**Table of elastic constant C12 and maximum zone-centre phonon frequency without LO shift for crystals that contain copper**

For 9 crystals that contain copper I calculated the elastic constant C12 and maximum zone-centre phonon frequency without LO shift with MACE-MPA-0, running the calculations in MACE. The table lists the results.

```
crystal              C12 (GPa)  max. phonon at Γ, no LO shift (cm⁻¹)
Ti2GaCuSe6 (R3)          20.18                                   215
Mg2Cu3O5 (R3m)          108.86                                   510
KCuO (half-Heusler)      14.16                                   261
Al3GaCu4O8 (P-3m1)       82.73                                   747
Al2CoCu (P4mm)          138.19                                   319
Cu2AgPt (P4mm)           72.36                                   211
NiCu2Pt (R-3m)          134.77                                   253
CoCuRu (P3m1)           142.87                                   226
GaCuBSe4 (I-4)           43.61                                   489
```

- I find the highest maximum zone-centre phonon frequency without LO shift for Al3GaCu4O8 (747 cm⁻¹) and the lowest maximum zone-centre phonon frequency without LO shift for Cu2AgPt (211 cm⁻¹).
- Across this table, the maximum zone-centre phonon frequency without LO shift shows no clear dependence on the elastic constant C12.
- The mean maximum zone-centre phonon frequency without LO shift comes to 506 cm⁻¹ over the 3 crystals that contain oxygen, and to 286 cm⁻¹ over all others.